This table lists the density and lattice parameter a of 7 crystals of space group I-42m that contain sulfur, calculated with SevenNet-0 in SevenNet. Mean atomic masses are derived from the formulas and do not depend on the calculations.

| crystal | density (g/cm³) | a (Å) | mean atomic mass (u) |
|---|---|---|---|
| ZnAg2PbS4 | 5.258 | 5.7571 | 77.07 |
| ZnAg2SnS4 | 4.632 | 5.5788 | 66.01 |
| FeAg2SnS4 | 4.655 | 5.5530 | 64.82 |
| CoAg2SnS4 | 4.793 | 5.4919 | 65.20 |
| ZnAg2GeS4 | 4.520 | 5.4080 | 60.25 |
| ZnAg2SiS4 | 4.253 | 5.3299 | 54.68 |
| CoCu2SiS4 | 4.021 | 5.1602 | 42.79 |

The lattice parameter a and the mean atomic mass broadly increase together: where the lattice parameter a is larger, the mean atomic mass is usually higher. The tendency does not hold for FeAg2SnS4 and CoAg2SnS4. Although the lattice parameter a of FeAg2SnS4 is larger (5.5530 Å compared with 5.4919 Å), its mean atomic mass, 64.82 u, is lower than that of CoAg2SnS4, 65.20 u. The series ZnAg2SiS4 5.3299 Å, ZnAg2GeS4 5.4080 Å, ZnAg2SnS4 5.5788 Å, ZnAg2PbS4 5.7571 Å shows the lattice parameter a increasing with each substitution further down the group. The lattice parameter a ranges from 5.1602 Å for CoCu2SiS4 to 5.7571 Å for ZnAg2PbS4.

Calculations of this kind do not show whether all of these crystals can be made. Some of them exist only on paper.